For 8 point defects in crystals that contain niobium, density of states near the Fermi level and maximum shift of a host atom were calculated with r2SCAN+rVV10 in VASP 6.6.1. The table sums up what came out.

| crystal | crystal structure | defect | DOS within 0.4 eV of the Fermi level (states/eV per atom) | max. shift of a host atom (Å) |
|---|---|---|---|---|
| NbMoTe2Se2 | P-6m2 | Mo-on-Te antisite, cell of 24 atoms | 0.52 | 0.187 |
| NbW3Se8 | Pmm2 | Se vacancy (site 1 of 4), cell of 23 atoms | 0.34 | 0.088 |
| NbWMo2Se8 | P-6m2 | Se vacancy (site 3 of 4), cell of 35 atoms | 0.27 | 0.088 |
| NbW2SnS8 | P-6m2 | Sn-on-S antisite (site 1 of 4), cell of 36 atoms | 0.31 | 0.406 |
| Nb2WMoSe8 | Pmm2 | W interstitial, cell of 25 atoms | 0.38 | 1.009 |
| NbW2MoSe8 | Pmm2 | W vacancy (site 2 of 2), cell of 23 atoms | 0.59 | 0.070 |
| NbMoTeSe3 | P3m1 | Mo-on-Nb antisite, cell of 24 atoms | 0.35 | 0.106 |
| Nb2WMoS8 | Pmm2 | Nb vacancy (site 2 of 2), cell of 23 atoms | 0.28 | 0.076 |

Knowing the density of states near the Fermi level of a crystal here tells you little about its maximum shift of a host atom.